Computed minimum direct gap and volume per atom of crystals of space group R-3 that contain oxygen

For 11 crystals of space group R-3 that contain oxygen, we calculated minimum direct gap and volume per atom with PBEsol as implemented in VASP 6.6.1, and the results are collected below. Whether all of these crystals can be made is not something these calculations show. A few of them exist only on paper.

```
crystal    minimum direct gap (eV)  volume per atom (Å³)
GePbB2O6                      4.30                11.020
ZnSiO3                        4.06                 9.034
Ba2Zr7O16                     4.04                13.040
Y2SnPbO6                      3.25                15.266
LiVO3                         2.60                 9.611
Al6MoO12                      2.53                 9.060
Ba2TaBiO6                     2.48                15.673
MgAg2C2O6                     1.58                10.904
InBiO3                        1.57                14.383
TiMnO3                        1.28                10.488
Cu2WSnO6                      0.70                10.947
```

For the minimum direct gap, the extremes are GePbB2O6 (4.30 eV) and Cu2WSnO6 (0.70 eV). Sorting the table by minimum direct gap does not bring the volume per atom into any clear order.